Table of maximum zone-centre phonon frequency without LO shift and mean nearest-neighbour distance for crystals that contain sulfur

For 8 crystals that contain sulfur, the maximum zone-centre phonon frequency without LO shift and mean nearest-neighbour distance were calculated with SevenNet-0, using SevenNet 0.13.0, and are given in the following table.

```
crystal     structure  max. phonon at Γ, no LO shift (cm⁻¹)  mean nearest-neighbour distance (Å)
CdSnS2         P4/mmm                                113.28                                 2.83
MgSn4Se2S3         Cm                                228.11                                 2.73
Lu3ZrS4         Pm-3m                                281.86                                 2.67
Sn4Se3S5           Cm                                269.55                                 2.64
AlInS3            R3c                                334.24                                 2.44
TaSO             Cmmm                                559.08                                 2.16
Te2SO9           Cmmm                                849.97                                 1.80
Ni3SO6             R3                                795.71                                 1.80
```

Crystals with a higher maximum zone-centre phonon frequency without LO shift tend to have a smaller mean nearest-neighbour distance. An exception is Lu3ZrS4 compared with Sn4Se3S5. Although Lu3ZrS4 has the higher maximum zone-centre phonon frequency without LO shift, 281.86 cm⁻¹ against 269.55 cm⁻¹, its mean nearest-neighbour distance of 2.67 Å is larger than the 2.64 Å of Sn4Se3S5.